# Computed Young's modulus, Poisson's ratio, minimum optical phonon frequency and Debye temperature for crystals that contain hafnium

For this numerical experiment the Young's modulus, Poisson's ratio, minimum optical phonon frequency and Debye temperature of 9 crystals that contain hafnium were calculated with PBE, using VASP 6.6.1, and the results are collected in the following table.

```
crystal            Young's modulus (GPa)  Poisson's ratio  min. optical phonon at Γ (cm⁻¹)  elastic Debye temperature (K)
ZrHfN2 (P4/mmm)                    386.1            0.253                            171.4                          557.8
Hf5NbC6 (C2/m)                     462.0            0.194                            133.2                          573.8
HfSiGe2O8 (P2)                     226.5            0.327                            115.2                          553.1
HfTiN2 (P4/nmm)                    404.4            0.238                            114.8                          610.1
ZrHf3O8 (P1)                       247.2            0.294                            108.4                          479.3
HfGeN2O (Cc)                        87.5            0.339                             99.7                          310.7
HfW (Cmmm)                         162.8            0.350                             87.2                          243.4
SrHfSb2Te2 (P4mm)                   68.9            0.281                             47.7                          207.1
HfSnTe2Se2 (C2)                     12.2            0.247                             20.9                           95.5
```

The minimum optical phonon frequency and the Debye temperature broadly rise together: crystals whose minimum optical phonon frequency is higher usually also have a higher Debye temperature. Not all crystals follow the trend, as ZrHfN2 and HfTiN2 show. The minimum optical phonon frequency is higher for ZrHfN2 (171.4 cm⁻¹ versus 114.8 cm⁻¹), but the Debye temperature of ZrHfN2, 557.8 K, is lower than that of HfTiN2, 610.1 K. Averaged over the 3 crystals that contain nitrogen, the minimum optical phonon frequency comes to 128.6 cm⁻¹, compared with 85.4 cm⁻¹ for the others. The minimum optical phonon frequency of ZrHfN2, 171.4 cm⁻¹, is the highest in the set, whereas that of HfSnTe2Se2, 20.9 cm⁻¹, is the lowest.